Calculated formation energy, mean nearest-neighbour distance, density and lattice parameter c of crystals of space group Pmmn that contain nickel

None of the numbers below were measured. The formation energy, mean nearest-neighbour distance, density and lattice parameter c of these 6 crystals of space group Pmmn that contain nickel were calculated with SevenNet-0 in SevenNet.

| crystal | formation energy (eV/atom) | mean nearest-neighbour distance (Å) | density (g/cm³) | c (Å) |
|---|---|---|---|---|
| AlNi | -0.645 | 2.4683 | 5.87 | 4.0908 |
| NiCu2Sn | -0.068 | 2.6048 | 9.22 | 4.7588 |
| NiAg2Sn | 0.029 | 2.7521 | 9.51 | 5.2110 |
| NiPd | 0.063 | 2.5242 | 10.32 | 5.3321 |
| NiPd2Sn | -0.382 | 2.7690 | 10.47 | 4.8706 |
| TaNi3 | -0.376 | 2.5297 | 12.01 | 4.5394 |

A larger lattice parameter c mostly comes with a higher formation energy. NiPd2Sn and NiCu2Sn go against this trend. NiPd2Sn has the larger lattice parameter c (4.8706 Å against 4.7588 Å), yet its formation energy is lower, at -0.382 eV/atom against -0.068 eV/atom. Of all the crystals here, NiPd has the largest lattice parameter c (5.3321 Å) and AlNi the smallest (4.0908 Å).